**Computed values of longitudinal speed of sound, density, volume per atom and bulk modulus for crystals of space group Fm-3m**

This table records the longitudinal speed of sound, density, volume per atom and bulk modulus calculated for 7 crystals of space group Fm-3m. The unnamed code was used with PBEsol throughout. Calculations of this kind did not show whether all of these crystals can be made, and some of them exist only on paper.

```
crystal	longitudinal speed of sound (km/s)	density (g/cm³)	volume per atom (Å³)	bulk modulus (GPa)
Ba2ZrTiSe6	4.4	5.592	26.358	66
WMo3	6.0	12.699	15.420	290
W3Mo	5.5	17.227	15.603	313
Ba2CeRuO6	5.9	6.941	14.637	153
Ba2TiSnO6	6.7	6.742	13.232	166
Ba2ZrTiS6	5.5	4.373	23.013	80
Ta3Nb	4.4	14.970	17.630	202
```

Crystals with a higher longitudinal speed of sound mostly had a smaller volume per atom. WMo3 and Ba2CeRuO6 went against this. With a longitudinal speed of sound of 6.0 km/s, WMo3 exceeded Ba2CeRuO6, at 5.9 km/s, yet the volume per atom of WMo3 was 15.420 Å³ and thus larger than the 14.637 Å³ of Ba2CeRuO6.